## Computed formation energy and density for crystals that contain carbon

For 12 crystals that contain carbon, the formation energy and density were calculated with PET-MAD-S 1.6+D3(BJ) using UPET 0.3.1, and the results are collected in the table below.

```
crystal             structure  formation energy (eV/atom)  density (g/cm³)
GePbC2                  P-4m2                        1.01              8.5
HfSiC2                   P3m1                       -0.20              7.4
GeSnC2                  P-4m2                        0.58              6.5
Hf2TiSi3C6                 Cm                       -0.17              6.2
AuC2N3                   Cmcm                        0.37              5.4
Rb4PdPtC4                C2/m                       -0.11              4.5
Si4GeC5                 I-4m2                       -0.22              3.9
Na2PdC2                 P-3m1                       -0.04              3.4
SiC               zinc blende                       -0.37              3.3
SiC                      P3m1                       -0.36              3.2
SnAs2H22C16Br6F2          P-1                       -0.28              2.5
SnH22C16Br6N2F2           P-1                       -0.35              2.4
```

Crystals with a higher density tend to have a higher formation energy as well, although the relation is not strict. HfSiC2 departs from this tendency: its density is higher than that of AuC2N3 (7.4 g/cm³ against 5.4 g/cm³), yet its formation energy is lower (-0.20 eV/atom against 0.37 eV/atom). Of the crystals in the table, GePbC2 has the highest density (8.5 g/cm³) and SnH22C16Br6N2F2 the lowest (2.4 g/cm³). A mean density of 6.3 g/cm³ is found for the 3 crystals that contain germanium, compared with 4.3 g/cm³ for the rest of the table.